Calculations with WC in GPAW 26.7.0 were carried out for 6 crystals with the bcc structure, and the resulting bulk modulus, mean nearest-neighbour distance and density of states near the Fermi level are collected below.

```
crystal  bulk modulus (GPa)  mean nearest-neighbour distance (Å)  DOS within 0.2 eV of the Fermi level (states/eV per atom)
Mo                   276.26                                2.714                                                        0.6
W                    321.39                                2.737                                                        0.5
Ta                   207.64                                2.849                                                        1.3
Li                    13.39                                2.996                                                        0.5
Na                     7.54                                3.633                                                        0.5
Ba                     9.40                                4.227                                                        1.2
```

No consistent tendency linking the bulk modulus to the density of states near the Fermi level is observed in the table.